## Films that contain oxygen: ionisation energy, electron affinity and minimum direct gap

The ionisation energy, electron affinity and minimum direct gap in this table come from HSEsol calculations in VASP and cover 8 films that contain oxygen. All structures come from an earlier relaxation with PBE.

<table>
<tr><th>crystal</th><th>crystal structure</th><th>film</th><th>ionisation energy (eV)</th><th>electron affinity (eV)</th><th>minimum direct gap (eV)</th></tr>
<tr><td>GeO2(0001)</td><td>P3_121</td><td>11.6 Å</td><td>9.8</td><td>4.7</td><td>5.33</td></tr>
<tr><td>CaV2O6(010)</td><td>C2/m</td><td>7.3 Å</td><td>8.4</td><td>4.0</td><td>4.41</td></tr>
<tr><td>ZrTiO4(100)</td><td>I-4m2</td><td>5.9 Å</td><td>7.8</td><td>3.7</td><td>4.30</td></tr>
<tr><td>TiO2(010)</td><td>Pbca</td><td>13.9 Å</td><td>8.9</td><td>5.2</td><td>3.66</td></tr>
<tr><td>MgZnO2(11-20)</td><td>R3m</td><td>9.8 Å</td><td>6.8</td><td>3.4</td><td>3.49</td></tr>
<tr><td>SiGeO4(010)</td><td>Cmmm</td><td>9.3 Å</td><td>8.9</td><td>5.4</td><td>3.49</td></tr>
<tr><td>CdPdO2(110)</td><td>Pmna</td><td>7.0 Å</td><td>6.3</td><td>4.6</td><td>1.83</td></tr>
<tr><td>NaAgO(110)</td><td>half-Heusler</td><td>8.1 Å</td><td>4.2</td><td>3.2</td><td>1.05</td></tr>
</table>

Of all entries, SiGeO4(010) has the largest electron affinity, at 5.4 eV, and NaAgO(110) has the smallest, at 3.2 eV. Sorting by electron affinity puts the crystals roughly, but not exactly, in order of rising ionisation energy. One exception is CdPdO2(110): its electron affinity is larger than that of ZrTiO4(100) (4.6 eV against 3.7 eV), yet its ionisation energy is lower (6.3 eV against 7.8 eV).